## Computed mean nearest-neighbour distance and c-axis phonon-limited resistivity at 300 K of crystals that contain tantalum

Using the unnamed code at the r2SCAN level, we obtain the mean nearest-neighbour distance and c-axis phonon-limited resistivity at 300 K of 9 crystals that contain tantalum, listed in the table.

```
crystal,mean nearest-neighbour distance (Å),c-axis phonon-limited resistivity at 300 K (μΩ cm)
TiTaAl2 (I4/mmm),2.81,17.3
TaMo2SiC4 (P3m1),1.99,310.6
TaCu2 (P6/mmm),2.50,5.1
TiTaAlC (P-6m2),2.32,34.7
TiTaVN3 (P-6),2.01,22.9
Ta2RuW (P4/mmm),2.76,12.3
TaP (NiAs type),2.53,30.5
HfTaVN3 (P-6),2.10,42.9
TaRe2 (CdI2 type),2.72,16.5
```

The c-axis phonon-limited resistivity at 300 K and the mean nearest-neighbour distance tend to run in opposite directions: where the c-axis phonon-limited resistivity at 300 K is higher, the mean nearest-neighbour distance is usually smaller. TiTaAl2 departs from this tendency. Its c-axis phonon-limited resistivity at 300 K is higher than that of TaCu2 (17.3 μΩ cm against 5.1 μΩ cm), but its mean nearest-neighbour distance is larger (2.81 Å against 2.50 Å). The c-axis phonon-limited resistivity at 300 K is highest for TaMo2SiC4, at 310.6 μΩ cm, and lowest for TaCu2, at 5.1 μΩ cm.